### Results for point defects in crystals that contain magnesium: defect formation energy, maximum shift of a host atom and gap between filled and empty levels

We ran PBEsol calculations in the unnamed code for 9 point defects in crystals that contain magnesium. The table gives the resulting defect formation energy, maximum shift of a host atom and gap between filled and empty levels for each of them.

| crystal | crystal structure | defect | defect formation energy (eV) | max. shift of a host atom (Å) | gap between filled and empty levels (eV) |
|---|---|---|---|---|---|
| Mg6NiO8 | Fm-3m | Mg vacancy, cell of 29 atoms | 8.4 | 0.09 | 0.00 |
| Mg2Cd3Te3Se2 | Cm | Mg vacancy (next to 3 Se and 1 Te), cell of 29 atoms | 4.1 | 0.31 | 0.00 |
| MgZn3Se2S2 | P3m1 | S vacancy (next to 3 Mg and 1 Zn), cell of 31 atoms | 3.8 | 0.56 | 1.39 |
| MgZn4Cd3O8 | Cm | Cd interstitial, cell of 33 atoms | 3.1 | 2.18 | 0.11 |
| KMgP | Cmme | Cu interstitial, −4.5% biaxial strain in the (110) plane, cell of 25 atoms | 2.7 | 0.51 | 0.00 |
| CaMgZn4As4 | P2/m | As interstitial, cell of 31 atoms | 2.2 | 0.64 | 0.00 |
| MgSb2O6 | P4_2/mnm | O interstitial, cell of 37 atoms | 2.1 | 0.72 | 1.37 |
| Mg2VO3 | Immm | Mg vacancy, cell of 47 atoms | 1.2 | 0.16 | 0.00 |
| MgZnCdTe3 | P3m1 | Zn-on-Mg antisite (site 2 of 2), cell of 48 atoms | 0.9 | 0.12 | 0.97 |

Of all crystals here, the Zn-on-Mg antisite in MgZnCdTe3 comes out with the lowest defect formation energy, 0.9 eV. At the other end is the Mg vacancy in Mg6NiO8, with 8.4 eV. In this table, the defect formation energy and the gap between filled and empty levels show no clear relation.

These are neutral defects. Their energies are calculated for atoms exchanged with the pure elements.